# Point defects in crystals that contain platinum, change in volume per atom, substitution energy, distance to the site's neighbours and maximum gap near the Fermi level from calculation

We report calculated change in volume per atom, substitution energy, distance to the site's neighbours and maximum gap near the Fermi level for 6 point defects in crystals that contain platinum. Calculations used r2SCAN in VASP.

```
crystal  crystal structure                      defect  change in volume (%)  substitution energy (eV)  mean distance to neighbours (Å)  max. gap near the Fermi level (eV)
ScPtSb        half-Heusler  Ni-doped, cell of 24 atoms                -1.404                       1.1                             2.68                               0.568
PtP2                  Pa-3  Ni-doped, cell of 24 atoms                -1.533                       1.4                             2.32                               0.579
PtSnSe4               Imma  In-doped, cell of 24 atoms                 1.487                       0.2                             2.76                               0.599
PtS               P4_2/mmc   N-doped, cell of 32 atoms                -2.460                       3.3                             2.13                               0.660
PtN2                  Pa-3  Ir-doped, cell of 24 atoms                 0.282                       0.3                             2.07                               1.109
KPt2S3                R-3m  Se-doped, cell of 24 atoms                 0.793                       0.2                             2.47                               1.335
```

A higher substitution energy is mostly accompanied by a smaller change in volume per atom. The change in volume per atom of In-doped PtSnSe4, 1.487 %, is the maximum of the set. The minimum, -2.460 %, belongs to N-doped PtS. Only neutral defects are considered. Atoms added or removed are taken from or returned to the pure elements.